## Calculated bulk modulus and longitudinal speed of sound of crystals of space group Immm

This table covers 9 crystals of space group Immm. For each one it gives the bulk modulus and longitudinal speed of sound. We calculated these with PBEsol, using Quantum ESPRESSO.

```
crystal  bulk modulus (GPa)  longitudinal speed of sound (km/s)
K2PdO2                 56.9                                 4.2
Hf2SeN2               134.1                                 4.9
ScIn2N3               189.4                                 6.7
Ge3PbO8               191.9                                 6.5
AlIn2N3               199.0                                 7.0
Si3PbO8               230.3                                 7.9
Al2GaN3               253.6                                 9.9
Si3SnO8               256.2                                 9.4
Si3GeO8               275.3                                10.4
```

The longitudinal speed of sound is highest for Si3GeO8, at 10.4 km/s. It is lowest for K2PdO2, at 4.2 km/s. Crystals with a higher longitudinal speed of sound mostly have a higher bulk modulus as well. This is a trend, not a strict rule.

An exception is ScIn2N3. Its longitudinal speed of sound is higher than that of Ge3PbO8, at 6.7 km/s against 6.5 km/s. Its bulk modulus is lower, though, at 189.4 GPa against 191.9 GPa. Of the crystals in the table, 3 contain silicon. On average, their longitudinal speed of sound is 9.2 km/s. For the remaining ones it is 6.5 km/s.